## Films that contain selenium: electron affinity, band gap and ionisation energy

The following electron affinity, band gap and ionisation energy of 6 films that contain selenium come from calculations I ran in Quantum ESPRESSO with PBEsol.

\begin{tabular}{lrrrrr}
\hline
crystal & crystal structure & film & electron affinity (eV) & band gap (eV) & ionisation energy (eV) \\
\hline
Pb4Te2SeS(010) & C2/m & 8.8 Å & 3.779 & 0.954 & 4.733 \\
CdSe(10-10) & – & 15 Å, Se at the surface & 4.682 & 0.977 & 5.660 \\
CdHg4Te4Se(11-20) & R3m & 4.6 Å & 3.780 & 1.333 & 5.113 \\
Zr3Hf3Se4O8(001) & – & 8 Å, Se at the surface & 4.956 & 1.510 & 6.466 \\
ZrHfSeO3(010) & – & 10 Å, Se at the surface & 4.582 & 1.884 & 6.466 \\
Zn3SeS2(100) & Imm2 & 9.6 Å & 3.708 & 2.173 & 5.881 \\
\hline
\end{tabular}

At the top end of band gap is Zn3SeS2(100) with 2.173 eV. At the bottom end is Pb4Te2SeS(010) with 0.954 eV. I see a general tendency for band gap and ionisation energy to increase together. Zn3SeS2(100) goes against this. Its band gap is larger than that of Zr3Hf3Se4O8(001) (2.173 eV against 1.510 eV), yet its ionisation energy is lower (5.881 eV against 6.466 eV).